Reading a table of ionisation energy, minimum direct gap and electron affinity for films that contain sulfur

Here we look at 12 films that contain sulfur. For each one, the ionisation energy, minimum direct gap and electron affinity were computed with HSE06@PBE, using GPAW, and the results are collected in the table. The geometry of each crystal comes from an earlier relaxation with PBE, a separate method.

```
crystal,crystal structure,film,ionisation energy (eV),minimum direct gap (eV),electron affinity (eV)
LiNbS2(11-20),P6_3/mmc,8.4 Å,4.2,0.54,3.66
MgPbSeS(11-20),R3m,8.1 Å,5.7,2.71,3.09
MgBe2Pb2S5(100),C2/m,6.4 Å,5.8,2.25,4.51
Ca3Se2S(11-20),P-6m2,4.1 Å,6.0,3.51,2.44
Mg6Te2SeS3(10-10),P31m,6.4 Å,6.4,3.44,2.97
Zn4CdSe4S(100),Imm2,4.1 Å,6.6,3.26,3.33
Zn2CdHgS4(11-20),P3m1,8.0 Å,6.7,2.56,4.11
AlGaS3(100),C2/m,22.7 Å,6.8,2.44,4.33
Zn3CdS4(11-20),–,"8 Å, S at the surface",7.0,3.31,3.65
GaInS3(010),Cm,7.7 Å,7.1,2.94,4.13
InAgS2(11-20),R-3m,7.6 Å,7.2,3.57,3.62
LiGaS2(11-20),R3m,3.6 Å,7.3,4.31,2.97
```

Of all the crystals listed, MgBe2Pb2S5(100) has the largest electron affinity and Ca3Se2S(11-20) the smallest electron affinity, with 4.51 eV and 2.44 eV. Sort the rows by minimum direct gap and the electron affinity mostly drops as you go, so a larger minimum direct gap usually means a smaller electron affinity. Zn3CdS4(11-20) and MgPbSeS(11-20) run against this tendency. Zn3CdS4(11-20) has the larger minimum direct gap of the two (3.31 eV and 2.71 eV), while its electron affinity is larger (3.65 eV and 3.09 eV).